**Density of states near the Fermi level and defect formation energy for point defects in crystals that contain gallium**

Each row is one of 12 point defects in crystals that contain gallium. The columns hold density of states near the Fermi level and defect formation energy. The values come from r2SCAN calculations run in VASP 6.6.1.

| crystal | crystal structure | defect | DOS within 0.4 eV of the Fermi level (states/eV per atom) | defect formation energy (eV) |
|---|---|---|---|---|
| Ga3In5Ir4 | P-43m | Ga-on-In antisite (site 3 of 3), cell of 48 atoms | 0.5 | -0.62 |
| Nb6AlGa | Pm-3 | Al-on-Nb antisite, cell of 32 atoms | 1.0 | -0.55 |
| GaInP2 | R-3m | P vacancy, cell of 27 atoms | 0.3 | -0.54 |
| ScZrGa2Ge2 | Amm2 | Sc-on-Ge antisite (next to 4 Ga, 2 Ge, 4 Sc and 2 Zr), cell of 36 atoms | 0.4 | 0.17 |
| Ga3Pt2 | P-3m1 | Ga vacancy (11-fold site), cell of 29 atoms | 0.2 | 0.20 |
| Ti3Be2Ga | P-3m1 | Be-on-Ti antisite (next to 6 Be, 2 Ga and 6 Ti), cell of 36 atoms | 0.6 | 0.50 |
| GaCu6Sn | P-6m2 | Cu vacancy (site 2 of 2), cell of 23 atoms | 0.3 | 0.53 |
| Ti5Ga4 | P6_3/mcm | Ti vacancy (14-fold site), cell of 35 atoms | 0.9 | 1.67 |
| AlGa2Sb2P | P3m1 | Al-on-Sb antisite (next to 1 Al and 3 Ga), cell of 24 atoms | 0.2 | 1.84 |
| Ga3InSb2As2 | Pmm2 | Sb vacancy (next to 2 Ga and 2 In), cell of 31 atoms | 0.1 | 2.07 |
| Al2Ga2AsPN2 | P2 | Ga-on-P antisite, cell of 32 atoms | 0.1 | 2.21 |
| Ga6PN5 | P3m1 | Ga vacancy (site 6 of 6), cell of 35 atoms | 0.2 | 5.03 |

Crystals with a higher defect formation energy mostly have a lower density of states near the Fermi level. Compare the Ti vacancy in Ti5Ga4 with the P vacancy in GaInP2. The defect formation energy of the Ti vacancy in Ti5Ga4, 1.67 eV, is higher than the -0.54 eV of the P vacancy in GaInP2. The density of states near the Fermi level of the Ti vacancy in Ti5Ga4, 0.9 states/eV per atom, is higher than the 0.3 states/eV per atom of the P vacancy in GaInP2. This goes against the tendency.

Only neutral defects are included. The reservoir for exchanged atoms is the pure elements.